### Comparing films with (001) faces by mean nearest-neighbour distance, surface energy and density of states near the Fermi level

Here the calculated mean nearest-neighbour distance, surface energy and density of states near the Fermi level are shown for 12 films with (001) faces. The values come from r2SCAN calculations carried out in GPAW.

```
crystal        crystal structure    film  mean nearest-neighbour distance (Å)  surface energy (J/m²)  DOS within 0.2 eV of the Fermi level (states/eV per atom)
TiC(001)               rock salt   8.6 Å                                 2.12                  1.809                                                       0.14
YC2(001)                  I4/mmm  15.4 Å                                 1.66                  1.163                                                       0.30
TaC(001)               rock salt   4.5 Å                                 2.14                  1.810                                                       0.33
HfTa2Si6(001)               C222  19.9 Å                                 2.59                  2.480                                                       0.38
TaNb2Al9(001)               Immm  11.5 Å                                 2.70                  2.130                                                       0.39
RhTe2(001)                  Pa-3   9.6 Å                                 2.62                  0.440                                                       0.48
MoB(001)                    Cmcm   7.7 Å                                 2.04                  3.585                                                       0.63
Mo(001)                      bcc   6.3 Å                                 2.60                  3.425                                                       1.29
Pt(001)                      fcc   9.8 Å                                 2.76                  2.036                                                       1.69
Zr(001)                      fcc  11.2 Å                                 3.10                  1.490                                                       1.73
Ti(001)                      fcc  10.3 Å                                 2.80                  1.743                                                       1.86
Pd(001)                      fcc  11.7 Å                                 2.76                  1.741                                                       2.01
```

In this table, a higher density of states near the Fermi level mostly goes along with a larger mean nearest-neighbour distance. HfTa2Si6(001) and MoB(001) are one counterexample. The density of states near the Fermi level of MoB(001) (0.63 states/eV per atom) is higher than that of HfTa2Si6(001) (0.38 states/eV per atom), but the mean nearest-neighbour distance of MoB(001) (2.04 Å) is smaller than that of HfTa2Si6(001) (2.59 Å). Looking at the mean nearest-neighbour distance column, Zr(001) comes out on top with 3.10 Å and YC2(001) at the bottom with 1.66 Å.